Calculated density, formation energy, volume per atom and minimum optical phonon frequency of crystals that contain niobium

The density, formation energy, volume per atom and minimum optical phonon frequency of 10 crystals that contain niobium are collected here. Each value is the result of a calculation with MACE-MPA-0 in MACE.

```
crystal,structure,density (g/cm³),formation energy (eV/atom),volume per atom (Å³),min. optical phonon at Γ (cm⁻¹)
Hf3NbO8,P2/m,8.26,-3.419,12.7,-42
BaNbAl2O6,I-42m,5.70,-2.679,11.1,-285
NbInO4,Cmmm,5.80,-2.298,13.0,-132
NbGe3O8,P-4m2,5.78,-1.819,10.5,-56
Na2Nb2Se3O3,R3,4.56,-1.503,18.8,-68
TaNb2MoP4,P-6m2,8.03,-0.881,15.2,52
ZrNbW2N2,Amm2,11.70,-0.604,13.7,-46
TiNb2MoC2,Cm,7.37,-0.477,13.3,134
NbMo,Cmme,9.29,-0.055,16.9,97
NbCu,NiAs type,7.71,0.602,16.8,97
```

At one end of the minimum optical phonon frequency column stands TiNb2MoC2 with 134 cm⁻¹. At the other end stands BaNbAl2O6 with -285 cm⁻¹. The formation energy mostly follows the minimum optical phonon frequency. A higher minimum optical phonon frequency usually comes with a higher formation energy.

Compare Hf3NbO8 with Na2Nb2Se3O3. With -42 cm⁻¹ against -68 cm⁻¹, Hf3NbO8 has the higher minimum optical phonon frequency. Its formation energy, however, is lower, at -3.419 eV/atom against -1.503 eV/atom. Taken as a group, the 5 crystals that contain oxygen have a mean minimum optical phonon frequency of -117 cm⁻¹. The remaining crystals have a mean of 67 cm⁻¹.

The table lists phonon frequencies. Any negative entry marks an imaginary frequency, and so a structure that is not stable in this form.